Crystals of space group F-43m compared by lattice parameter a, formation energy, density and density of states near the Fermi level

Calculated with r2SCAN-L in VASP, the lattice parameter a, formation energy, density and density of states near the Fermi level of 8 crystals of space group F-43m are collected in the table below.

```
crystal   a (Å)  formation energy (eV/atom)  density (g/cm³)  DOS within 0.2 eV of the Fermi level (states/eV per atom)
TiCu4Ag   6.858                       -0.02              8.4                                                       0.69
TiCu4Pt   6.766                       -0.26             10.7                                                       0.42
TiCu4Ru   6.731                       -0.03              8.8                                                       1.04
TiCu4Ir   6.727                       -0.17             10.8                                                       0.81
MnCoAuGe  6.222                        0.14             10.6                                                       0.61
MnCoPtGe  6.065                       -0.24             11.4                                                       0.32
MnCoIrGe  5.948                       -0.28             12.0                                                       0.26
MnCoRhGe  5.917                       -0.34              9.3                                                       0.27
```

By and large, lattice parameter a increases along with density of states near the Fermi level across these crystals. Against the tendency, TiCu4Ru shows a higher density of states near the Fermi level than TiCu4Ag (1.04 states/eV per atom vs. 0.69 states/eV per atom), while its lattice parameter a is smaller (6.731 Å vs. 6.858 Å). Lattice parameter a ranges from 5.917 Å for MnCoRhGe up to 6.858 Å for TiCu4Ag. Mean lattice parameter a: 6.771 Å for the 4 crystals that contain copper, 6.038 Å for all others.